## Results for crystals of space group P-3m1: density of states near the Fermi level, Drude plasma energy and basal-plane product of resistivity and mean free path

For 7 crystals of space group P-3m1, the density of states near the Fermi level, Drude plasma energy and basal-plane product of resistivity and mean free path were calculated with PBE using Quantum ESPRESSO, and the table gives the results. The mean atomic mass comes from the chemical formula, not from the calculations.

```
crystal	DOS within 0.2 eV of the Fermi level (states/eV per atom)	mean atomic mass (u)	Drude plasma energy (eV)	basal-plane product of resistivity and mean free path (×10⁻¹⁶ Ω m²)
Al3Cu	0.3	36	9.18	7.77
IrRu	0.9	147	7.76	5.00
RhRu	1.1	102	7.26	4.53
Al3Co	0.5	35	5.96	9.10
Al3RhRu2	0.5	64	5.58	10.51
Al3NiRu2	0.2	57	4.91	13.86
Al3Co2Rh	0.4	50	4.13	17.54
```

As the basal-plane product of resistivity and mean free path increases, the Drude plasma energy mostly decreases. Al3Cu and RhRu run against this tendency: Al3Cu has the larger basal-plane product of resistivity and mean free path (7.77 ×10⁻¹⁶ Ω m² against 4.53 ×10⁻¹⁶ Ω m²), yet its Drude plasma energy is higher, 9.18 eV against 7.26 eV. The Drude plasma energy ranges from 4.13 eV for Al3Co2Rh to 9.18 eV for Al3Cu.